Here are 11 crystals that contain sulfur. The columns show transverse speed of sound and elastic constant C33. These are calculated values. The method is MACE-MPA-0, and the program is MACE.

| crystal | transverse speed of sound (km/s) | C33 (GPa) |
|---|---|---|
| Li2BiSbS4 (P4/mmm) | 2.7 | 161 |
| Zn8Se3S5 (P3m1) | 2.6 | 123 |
| BaMgS2 (R-3m) | 2.3 | 94 |
| KInS2 (I4/mcm) | 2.0 | 91 |
| Zn6TeS5 (P3m1) | 2.4 | 121 |
| MgCdS2 (P-3m1) | 2.3 | 168 |
| Hg6TeSe4S (P3m1) | 1.3 | 65 |
| CdHgSeS (P3m1) | 1.5 | 79 |
| AlInS3 (R-3c) | 2.5 | 106 |
| ZnCS3 (R-3c) | 2.3 | 72 |
| HfSnS4 (I-4) | 1.1 | 17 |

- MgCdS2 has the highest elastic constant C33 in the table, at 168 GPa. HfSnS4 has the lowest, at 17 GPa.
- The transverse speed of sound and the elastic constant C33 tend to rise together. A higher transverse speed of sound usually comes with a higher elastic constant C33. Some crystals may not follow.
- Not every pair fits. AlInS3 has the higher transverse speed of sound, 2.5 km/s compared with 2.3 km/s for MgCdS2. Its elastic constant C33, 106 GPa, is lower than the 168 GPa of MgCdS2.
- ZnCS3 and KInS2 break the tendency too. ZnCS3 has the higher transverse speed of sound, with 2.3 km/s against 2.0 km/s. Yet its elastic constant C33 is lower. It is 72 GPa, against 91 GPa for KInS2.